Band gap and effective hole mass for a set of crystals that contain rubidium

Calculated band gap and effective hole mass are given for 6 crystals that contain rubidium, using WC as implemented in GPAW 26.7.0. Prior to these calculations, the geometries were relaxed using r2SCAN. No calculation enters the mean atomic mass, which is fixed by the formula.

```
crystal             mean atomic mass (u)  band gap (eV)  hole mass (mₑ)
CsRb3Na2O6 (Pmm2)                     44          0.925             5.0
CsRbH2 (P4/mmm)                       55          2.032             0.7
CsRb6Na5O12 (Pmm2)                    40          1.443             4.2
RbLiH2 (P4/mmm)                       24          1.762             0.7
Cs5Rb6NaO12 (Pmm2)                    58          1.367             4.0
RbKH2 (P4/mmm)                        32          2.725             0.9
```

Crystals that contain oxygen (3 in total) have a mean effective hole mass of 4.4 mₑ, against 0.8 mₑ for the others. A larger band gap mostly goes with a smaller effective hole mass, though not in every case. An exception is RbKH2, whose band gap of 2.725 eV exceeds that of RbLiH2 (1.762 eV), yet whose effective hole mass (0.9 mₑ) is larger than that of RbLiH2 (0.7 mₑ).